# Calculated density of states near the Fermi level, mean nearest-neighbour distance, band gap and formation energy of crystals that contain strontium

The table below lists the density of states near the Fermi level, mean nearest-neighbour distance, band gap and formation energy of 12 crystals that contain strontium, all calculated with r2SCAN in VASP 6.6.1.

```
crystal                    DOS within 0.2 eV of the Fermi level (states/eV per atom)  mean nearest-neighbour distance (Å)  band gap (eV)  formation energy (eV/atom)
SrAl2SnO6 (P4/mmm)                                                               0.2                                1.987           0.00                       −2.54
BaSrTiNbO6 (Pmmm)                                                                0.2                                2.170           0.00                       −3.33
SrCu2As2 (I4/mmm)                                                                0.3                                2.628           0.00                       −0.61
NaSrHg2 (Heusler)                                                                0.8                                3.326           0.00                       −0.41
Sr2AgPt (R3m)                                                                    0.6                                2.965           0.00                       −0.49
CsSr4 (R-3m)                                                                     1.3                                4.332           0.00                        0.07
Sr2TiTaO6 (P4/mmm)                                                               0.2                                2.134           0.00                       −3.37
Sr2TiNbO6 (I4/m)                                                                 0.2                                2.125           0.00                       −3.34
BaSrNb2O6 (Fm-3m)                                                                0.3                                2.204           0.00                       −3.16
Sr2TaSnO6 (P4/mmm)                                                               0.2                                2.183           0.00                       −2.76
SrTaO3 (I4/mcm)                                                                  0.2                                2.166           0.00                       −3.15
SrGeS3 (cubic perovskite)                                                        0.5                                2.590           0.00                       −0.89
```

- If you sort by density of states near the Fermi level, you will see the formation energy climb along with it for most of the crystals, though not for every one.
- For BaSrNb2O6 and SrAl2SnO6 the rule breaks down. The density of states near the Fermi level is 0.3 states/eV per atom for BaSrNb2O6 and 0.2 states/eV per atom for SrAl2SnO6, while the formation energy is −3.16 eV/atom for BaSrNb2O6 and −2.54 eV/atom for SrAl2SnO6, so the formation energy of BaSrNb2O6 is lower.
- If we take only the 7 crystals that contain oxygen, the formation energy averages −3.09 eV/atom. Over the remaining crystals it averages −0.47 eV/atom.

Calculations of this kind do not tell us whether all of these crystals can be made, and some of them exist only on paper.